Values of change in volume per atom, distance to the site's neighbours and density of states near the Fermi level for 9 point defects in crystals that contain silicon follow. They were calculated with PBE in the unnamed code.

| crystal | crystal structure | defect | change in volume (%) | mean distance to neighbours (Å) | DOS within 0.4 eV of the Fermi level (states/eV per atom) |
|---|---|---|---|---|---|
| CaIrSi3 | I4mm | In-doped, cell of 25 atoms | 2.844 | 2.785 | 0.347 |
| Pt3IrSi4 | Pm | 8.33% Ga | 0.757 | 2.724 | 0.247 |
| TiSi2 | Fddd | 6.25% Sb, +2.4% biaxial strain in the (001) plane | 1.011 | 2.813 | 0.342 |
| MoSiC2 | P6_3mc | Al-doped, cell of 32 atoms | 0.889 | 2.011 | 0.446 |
| Ni5Pt3Si8 | Pm | 10% Pd | 1.335 | 2.629 | 0.301 |
| Co4NiSi10 | C2/m | 12.5% Pt | 2.441 | 2.475 | 0.268 |
| Si5C | C2/m | As-doped, cell of 36 atoms | 4.156 | 2.146 | 0.101 |
| TaSi2 | Fddd | 25% Zr | 2.495 | 2.914 | 0.311 |
| NiSi | Pnma | Al-doped, cell of 32 atoms | 0.562 | 2.495 | 0.287 |

Al-doped MoSiC2 has the highest density of states near the Fermi level (0.446 states/eV per atom), As-doped Si5C the lowest density of states near the Fermi level (0.101 states/eV per atom). Across the table, distance to the site's neighbours and density of states near the Fermi level vary without a clear relation.